For 17 crystals that contain yttrium, the table gives the minimum optical phonon frequency and elastic constant C13 as calculated with MACE-MPA-0. The calculations were run in MACE 0.3.16.

| crystal | structure | min. optical phonon at Γ (cm⁻¹) | C13 (GPa) |
|---|---|---|---|
| YAlOs3Si | P6_3/mmc | −54 | 154.8 |
| YAlIn2N4 | I4/mmm | −341 | 133.1 |
| YScTi2O6 | P3m1 | 98 | 131.0 |
| YScFe2O6 | P-3m1 | 95 | 115.2 |
| LuYO3 | P3m1 | 111 | 104.1 |
| LaLuY2O6 | P3m1 | 62 | 94.8 |
| YScO3 | R-3 | 116 | 90.9 |
| Y2ScAlN4 | R3m | 111 | 90.1 |
| La2Lu2Y2O9 | P3m1 | 42 | 88.8 |
| Y6MoO12 | R-3 | 98 | 86.9 |
| Y3Ga2N5 | R-3m | −229 | 85.9 |
| Y3Zn2Ag | P4/mmm | 67 | 44.3 |
| YGaAs2 | P3m1 | 34 | 43.5 |
| YGa5 | P6/mmm | −59 | 39.1 |
| YB5C | P4mm | 134 | 32.6 |
| LaY3P4 | I4/mmm | 98 | 31.2 |
| La2YO2 | I4/mmm | 40 | 15.5 |

Looking at the minimum optical phonon frequency column, YB5C comes out on top with 134 cm⁻¹ and YAlIn2N4 at the bottom with −341 cm⁻¹. The values in the table do not show any clear tendency linking the elastic constant C13 with the minimum optical phonon frequency. For Y6MoO12 the elastic constant C13 is 86.9 GPa, and for Y3Ga2N5 it is 85.9 GPa, which is almost the same. The minimum optical phonon frequency, on the other hand, is 98 cm⁻¹ for Y6MoO12 and −229 cm⁻¹ for Y3Ga2N5. When reading the table of phonon frequencies, treat a negative value as an imaginary frequency. Its presence shows that this form of the structure is not stable. Whether each of these crystals can be made is not something these calculations show, and some exist only on paper.